The table lists the formation energy and bulk modulus of 8 crystals that contain indium, as calculated with WC in SIESTA 5.4.2. No calculation is required for the mean atomic mass, which is determined by the formula.

```
crystal     structure  formation energy (eV/atom)  bulk modulus (GPa)  mean atomic mass (u)
Al2In       CdI2 type                        0.14                  58                  56.3
AlIn3P4         P-43m                       -0.29                  71                  61.9
GaInSb2         P-4m2                       -0.09                  46                 107.0
In2BrCl          R-3m                       -0.84                  24                  86.2
YIn2N3          P-3m1                       -0.71                 173                  60.1
GaIn2SbAs2       Imm2                       -0.19                  54                  95.2
GaInSb2           R3m                       -0.08                  46                 107.0
InN          wurtzite                       -0.16                 122                  64.4
```

No systematic connection is found between the mean atomic mass and the formation energy of the crystals listed. Among the crystals listed, Al2In has the highest formation energy, at 0.14 eV/atom, and In2BrCl the lowest, at -0.84 eV/atom.